Maximum zone-centre phonon frequency without LO shift and density of crystals that contain cadmium

Below, 8 crystals that contain cadmium are compared by their maximum zone-centre phonon frequency without LO shift and density. Every entry is a calculated result, obtained with LDA in GPAW.

| crystal | structure | max. phonon at Γ, no LO shift (cm⁻¹) | density (g/cm³) |
|---|---|---|---|
| CdP4 | P2_1/c | 472 | 4.0 |
| Cd2PI | P3m1 | 309 | 5.4 |
| Cd3SeS2 | P3m1 | 302 | 5.4 |
| Cd2SeS | P-4m2 | 264 | 5.5 |
| Cd2SnS3 | P-3m1 | 259 | 6.0 |
| ZnCdTeSe | P3m1 | 193 | 6.0 |
| Cd3Te2Se | P3m1 | 188 | 6.1 |
| Cd2TeSe | P3m1 | 184 | 6.0 |

In general, the maximum zone-centre phonon frequency without LO shift falls as the density rises, though not in every case. The tendency does not hold for Cd3Te2Se and Cd2TeSe. Of the two, Cd3Te2Se has the higher density, at 6.1 g/cm³ compared with 6.0 g/cm³. Its maximum zone-centre phonon frequency without LO shift, however, is higher: 188 cm⁻¹ compared with 184 cm⁻¹. A mean density of 6.0 g/cm³ is found for the 3 crystals that contain tellurium. The rest of the table gives a mean of 5.3 g/cm³. The density ranges from 4.0 g/cm³ for CdP4 to 6.1 g/cm³ for Cd3Te2Se.

LDA usually gives volumes slightly smaller than measured ones. The calculated densities are therefore slightly too high.